Here are 12 crystals of space group P3m1 that contain germanium. The columns show transverse speed of sound, mean nearest-neighbour distance and formation energy. These are calculated values. The method is PET-MAD-S 1.6, and the program is UPET.

| crystal | transverse speed of sound (km/s) | mean nearest-neighbour distance (Å) | formation energy (eV/atom) |
|---|---|---|---|
| La2Au2GeSn | 1.81 | 2.8680 | -0.93 |
| K2Ge2SbP | 2.27 | 2.8436 | -0.34 |
| Ge5SnTeSe5 | 1.92 | 2.7006 | -0.17 |
| SiGeSn2 | 2.40 | 2.5826 | 0.10 |
| TaVGe | 2.14 | 2.5737 | 0.07 |
| Si7Ge2Sn7 | 2.49 | 2.5324 | 0.17 |
| Si4Ge5Sn3 | 2.77 | 2.4761 | 0.11 |
| Si4GeSn | 3.38 | 2.4149 | 0.10 |
| Si4GePb | 2.87 | 2.4078 | 0.21 |
| Si5Ge | 4.32 | 2.3611 | 0.00 |
| Ge3C | 3.25 | 2.1244 | 0.56 |
| Si9Ge2PbC12 | 5.86 | 1.9111 | 0.00 |

Among these crystals, Si9Ge2PbC12 has the highest transverse speed of sound. La2Au2GeSn has the lowest one. Compare the transverse speed of sound with the mean nearest-neighbour distance. Crystals with a higher transverse speed of sound mostly have a smaller mean nearest-neighbour distance. This is a tendency, not a rule.

K2Ge2SbP and Ge5SnTeSe5 break this trend. K2Ge2SbP has the higher transverse speed of sound of the two, 2.27 km/s against 1.92 km/s. Yet its mean nearest-neighbour distance is larger: 2.8436 Å against 2.7006 Å. The mean transverse speed of sound is 3.44 km/s for the 7 crystals that contain silicon. It is 2.28 km/s for the remaining ones.